The rows hold 12 crystals of space group I4/mmm. Their quasiparticle mass enhancement and maximum lasting d-shell moment are calculated values, obtained with PBEsol+DMFT in w2dynamics. The geometries come from an earlier relaxation with r2SCAN. The calculations assume a paramagnet at 600 K.

```
crystal,mass enhancement,max. lasting moment of a d shell (μB)
BaRu2As2,1.121,0.00
VMo2,1.153,0.11
TiAl4Cu,1.179,0.38
ZrTi2N3,1.181,0.09
Ti4CN2,1.189,0.16
V7Ir,1.268,0.28
V2Al,1.348,0.28
Ti2Cu3,1.374,0.38
Ba2NbO4,1.399,0.38
VNi3,1.411,0.25
Sr3Ru2O7,2.615,1.20
TiGa5Fe2,4.108,1.74
```

At the top for maximum lasting d-shell moment stands TiGa5Fe2, with 1.74 μB. At the bottom stands BaRu2As2, with 0.00 μB. Maximum lasting d-shell moment and quasiparticle mass enhancement go together, as a rule. A larger maximum lasting d-shell moment mostly comes with a larger quasiparticle mass enhancement. One exception is TiAl4Cu. Its maximum lasting d-shell moment is larger than that of VNi3, 0.38 μB against 0.25 μB. Yet its quasiparticle mass enhancement is smaller, 1.179 against 1.411.